Computed Young's modulus and effective electron mass for crystals that contain chlorine

Calculated Young's modulus and effective electron mass (method LDA, code SIESTA 5.4.2) are tabulated for 14 crystals that contain chlorine.

| crystal | structure | Young's modulus (GPa) | electron mass (mₑ) |
|---|---|---|---|
| Cu4BrCl3 | P-43m | 28 | 0.2 |
| YBi3Cl12 | Im-3m | 39 | 0.2 |
| Mg4AsBr4Cl | P-6 | 26 | 0.3 |
| Mg4AsBr3Cl2 | P-62m | 29 | 0.3 |
| LiCuBrCl | Pm | 19 | 0.3 |
| Mg2BrCl3 | P3m1 | 38 | 0.3 |
| Li4I3Cl | P3m1 | 13 | 0.4 |
| BaSr3Cl8 | Pm-3m | 41 | 0.4 |
| NaLiCl2 | P4/mmm | 53 | 0.4 |
| Ba3SrCl8 | Pm-3m | 39 | 0.4 |
| Na4H3Cl | Pm-3m | 48 | 0.4 |
| Y3BiCl12 | Im-3m | 44 | 0.5 |
| Zr2BrN2Cl | R3m | 71 | 0.9 |
| Hf2BrN2Cl | R3m | 73 | 1.0 |

Crystals with a larger effective electron mass tend to have a higher Young's modulus as well. The trend does not hold for Li4I3Cl compared with YBi3Cl12. With an effective electron mass of 0.4 mₑ against 0.2 mₑ, Li4I3Cl still has the lower Young's modulus, 13 GPa against 39 GPa. The highest Young's modulus belongs to Hf2BrN2Cl and the lowest Young's modulus to Li4I3Cl.